This section reports elastic constant C11 and maximum zone-centre phonon frequency without LO shift of 11 crystals of space group I-4, computed with MACE-MPA-0 in MACE 0.3.16. The mean atomic mass requires no calculation beyond the formula of each crystal.

```
crystal     C11 (GPa)  max. phonon at Γ, no LO shift (cm⁻¹)  mean atomic mass (u)
Hf2TaAlO8       388.4                                 794.9                  57.7
YScTa2O8        218.8                                 781.1                  52.0
Ga4InP5         125.0                                 349.3                  54.9
Al5SbP4         134.4                                 404.9                  38.1
Si4GeC5         370.4                                 814.3                  24.5
Na2GaInS4        62.5                                 326.4                  44.8
ZnCdSn2Sb4       50.8                                 171.8                 112.8
MgAg2SiO4        79.4                                 823.1                  41.5
HfSi5N8         179.1                                 916.5                  30.8
MgZn4O5         171.3                                 506.7                  36.6
MgHgGe2As4       73.5                                 280.2                  83.7
```

A higher elastic constant C11 mostly goes with a higher maximum zone-centre phonon frequency without LO shift in this set. Hf2TaAlO8 and HfSi5N8 do not follow this tendency. Hf2TaAlO8 has the higher elastic constant C11 (388.4 GPa against 179.1 GPa), but its maximum zone-centre phonon frequency without LO shift (794.9 cm⁻¹) is lower than that of HfSi5N8 (916.5 cm⁻¹). In this table the elastic constant C11 is highest for Hf2TaAlO8 and lowest for ZnCdSn2Sb4, with values of 388.4 GPa and 50.8 GPa.